Densities of states near the Fermi level of crystals of four elements

Here we turn to 12 crystals of four elements. Their densities of states near the Fermi level, as calculated with LDA in CP2K 2026.2, are listed in the table that follows. All crystal structures had first been relaxed with PBEsol, and the calculations were then carried out on those structures. The mean atomic mass in the table is not a result of the calculations but follows directly from the formula.

```json
[
  {"crystal": "Ga4As2PN", "structure": "R3m", "mean atomic mass (u)": 59.2, "DOS within 0.2 eV of the Fermi level (states/eV per atom)": 0.07},
  {"crystal": "GaInB2N4", "structure": "P4/mmm", "mean atomic mass (u)": 32.8, "DOS within 0.2 eV of the Fermi level (states/eV per atom)": 0.09},
  {"crystal": "GaInAsN", "structure": "P3m1", "mean atomic mass (u)": 68.4, "DOS within 0.2 eV of the Fermi level (states/eV per atom)": 0.11},
  {"crystal": "TiVSi2Ge2", "structure": "C2", "mean atomic mass (u)": 50.0, "DOS within 0.2 eV of the Fermi level (states/eV per atom)": 0.36},
  {"crystal": "Ti2VCN2", "structure": "P3m1", "mean atomic mass (u)": 31.1, "DOS within 0.2 eV of the Fermi level (states/eV per atom)": 0.44},
  {"crystal": "Ti4AlInN2", "structure": "P-6m2", "mean atomic mass (u)": 45.2, "DOS within 0.2 eV of the Fermi level (states/eV per atom)": 0.48},
  {"crystal": "CsVCuN2", "structure": "P-4m2", "mean atomic mass (u)": 55.1, "DOS within 0.2 eV of the Fermi level (states/eV per atom)": 0.50},
  {"crystal": "Sc2Al2GeC2", "structure": "R3m", "mean atomic mass (u)": 34.4, "DOS within 0.2 eV of the Fermi level (states/eV per atom)": 0.52},
  {"crystal": "Tl2SnPbTe4", "structure": "C2/m", "mean atomic mass (u)": 155.6, "DOS within 0.2 eV of the Fermi level (states/eV per atom)": 0.60},
  {"crystal": "Co3Si2SeS", "structure": "R3m", "mean atomic mass (u)": 49.1, "DOS within 0.2 eV of the Fermi level (states/eV per atom)": 0.66},
  {"crystal": "TiCoNiSi2", "structure": "I-4m2", "mean atomic mass (u)": 44.3, "DOS within 0.2 eV of the Fermi level (states/eV per atom)": 0.76},
  {"crystal": "Cr3Fe3Ni2C2", "structure": "P-4m2", "mean atomic mass (u)": 46.5, "DOS within 0.2 eV of the Fermi level (states/eV per atom)": 1.68}
]
```

The mean atomic mass does not appear to follow the density of states near the Fermi level in any clear way across this table. Splitting the table into the 3 crystals that contain gallium and those that do not, we find mean values of the density of states near the Fermi level of 0.09 states/eV per atom and 0.67 states/eV per atom respectively. The density of states near the Fermi level is highest for Cr3Fe3Ni2C2, where it reaches 1.68 states/eV per atom, and lowest for Ga4As2PN, where it comes to 0.07 states/eV per atom.